This entry lists 6 crystals of the CsCl type that contain aluminium together with their Fermi velocity, lattice parameter a and maximum zone-centre phonon frequency without LO shift, which I obtained from PBE calculations in VASP.

```
crystal  mean Fermi velocity (×10⁵ m/s)  a (Å)  max. phonon at Γ, no LO shift (cm⁻¹)
AlPd                               10.4   3.08                                 223.7
AlAg                                9.1   3.24                                 171.0
AlRu                                5.5   3.00                                 308.7
ScAl                                4.5   3.38                                 279.1
AlFe                                3.1   2.87                                 346.4
MnAl                                2.6   2.94                                 334.8
```

The highest Fermi velocity here belongs to AlPd, at 10.4 ×10⁵ m/s. At the other end is MnAl, with 2.6 ×10⁵ m/s. As a rule, a higher maximum zone-centre phonon frequency without LO shift goes with a lower Fermi velocity in this table. AlPd does not fit this: its maximum zone-centre phonon frequency without LO shift is higher than that of AlAg (223.7 cm⁻¹ against 171.0 cm⁻¹), yet its Fermi velocity is higher (10.4 ×10⁵ m/s against 9.1 ×10⁵ m/s).